Listed here are 14 crystals of three elements with their densities of states near the Fermi level. These are calculated values, obtained with r2SCAN in GPAW, not measurements. The mean atomic mass is not a result of the calculations. It follows directly from the chemical formula.

```
crystal	structure	DOS within 0.2 eV of the Fermi level (states/eV per atom)	mean atomic mass (u)
Li6ZnCu	P-6m2	0.375	21.3
LiCdH2	P4/mmm	0.162	30.3
Ti3AlC	Pm-3m	0.572	36.5
SrLi2Ga	R-3m	0.510	42.8
TiPdSi2	P4/mmm	0.450	52.6
ZnSn2O3	P-3m1	0.128	58.5
Li2MgPb	Heusler	0.224	61.3
HfTiN2	Pmmn	0.351	63.6
Al5CuW2	P4/mmm	0.091	70.8
AlNi2W	Heusler	0.594	82.1
BaPtSi3	I4mm	0.325	83.3
Nb3Al2W3	Pmm2	0.853	110.5
Ta3NbMo4	P4/mmm	0.663	127.4
Au3PTe4	I-42m	0.279	141.5
```

The density of states near the Fermi level ranges from 0.091 states/eV per atom for Al5CuW2 to 0.853 states/eV per atom for Nb3Al2W3. In this table the mean atomic mass and the density of states near the Fermi level show no clear relation to each other.